In this section we turn to 8 crystals that contain strontium, whose density, maximum zone-centre phonon frequency without LO shift and mean nearest-neighbour distance were calculated with CHGNet 0.3.0 using the chgnet package and are set out in the table below.

| crystal | density (g/cm³) | max. phonon at Γ, no LO shift (cm⁻¹) | mean nearest-neighbour distance (Å) |
|---|---|---|---|
| SrAl2Si2 (P-3m1) | 2.9 | 208.51 | 2.67 |
| SrCaO2 (R-3m) | 4.2 | 417.08 | 2.49 |
| BaSrCdO3 (Imm2) | 5.9 | 479.76 | 2.33 |
| Sr2ZrO4 (I4/mmm) | 4.9 | 544.23 | 2.19 |
| SrCd2O3 (Cmmm) | 5.9 | 558.94 | 2.25 |
| SrCrInO4 (I4mm) | 5.9 | 620.98 | 2.05 |
| BaSrTi2O6 (P4/mmm) | 5.4 | 719.58 | 2.15 |
| SrCaO4 (I422) | 4.2 | 810.31 | 1.85 |

The maximum zone-centre phonon frequencies without LO shift range from 208.51 cm⁻¹ for SrAl2Si2 up to 810.31 cm⁻¹ for SrCaO4. The maximum zone-centre phonon frequency without LO shift and the mean nearest-neighbour distance tend to run in opposite directions: where the maximum zone-centre phonon frequency without LO shift is higher, the mean nearest-neighbour distance is mostly smaller. Compare SrCd2O3 and Sr2ZrO4. Although the maximum zone-centre phonon frequency without LO shift of SrCd2O3 is higher (558.94 cm⁻¹ against 544.23 cm⁻¹), its mean nearest-neighbour distance (2.25 Å) is larger than the 2.19 Å of Sr2ZrO4.